# Single layers and their mean nearest-neighbour distance and in-plane Young's modulus

We have now calculated the mean nearest-neighbour distance and in-plane Young's modulus for 9 single layers, using PET-OMAD-S in UPET, and the results are collected in the table.

| crystal | mean nearest-neighbour distance (Å) | in-plane Young's modulus (N/m) |
|---|---|---|
| Sb | 2.8205 | 35.5 |
| SnTe | 2.8951 | 36.3 |
| TaTe2 | 2.7839 | 47.7 |
| PtSe2 | 2.4970 | 49.7 |
| ScSbTe2Se | 2.8730 | 52.8 |
| P | 2.2279 | 54.1 |
| Ta2SiTe2 | 2.6345 | 92.2 |
| Si3C5 | 1.6006 | 187.1 |
| C | 1.4207 | 333.1 |

None of the other crystals reaches the mean nearest-neighbour distance of SnTe, which is 2.8951 Å, and none goes below that of C, which is 1.4207 Å. As a rough rule here, the larger the mean nearest-neighbour distance, the lower the in-plane Young's modulus. The trend does not hold for ScSbTe2Se compared with TaTe2. With 2.8730 Å against 2.7839 Å, ScSbTe2Se has the larger mean nearest-neighbour distance, but its in-plane Young's modulus of 52.8 N/m is higher than that of TaTe2, which is 47.7 N/m.